Results for crystals of two elements: effective electron mass and effective hole mass

Below are the effective electron mass and effective hole mass of 6 crystals of two elements. They were calculated, not measured. The method was WC, and the program was GPAW. Structures were not relaxed in this step. They had been relaxed beforehand with PBE. The mean atomic mass depends only on the formula. It is not an output of the calculations.

```
crystal  structure  electron mass (mₑ)  mean atomic mass (u)  hole mass (mₑ)
BN        wurtzite               0.621                  12.4            0.70
AlN       wurtzite               0.289                  20.5            0.60
GaN       wurtzite               0.150                  41.9            0.36
PbSe      P6_3/mmc               0.214                 143.1            0.24
ZnSe      wurtzite               0.083                  72.2            0.23
CdSe      wurtzite               0.043                  95.7            0.15
```

The table shows a tendency. A larger effective electron mass usually comes with a larger effective hole mass. PbSe does not fit this pattern when set beside GaN. Its effective electron mass is larger, 0.214 mₑ against 0.150 mₑ. Its effective hole mass is smaller, 0.24 mₑ against 0.36 mₑ. The 3 crystals that contain selenium have a mean effective electron mass of 0.113 mₑ. The others have a mean of 0.353 mₑ.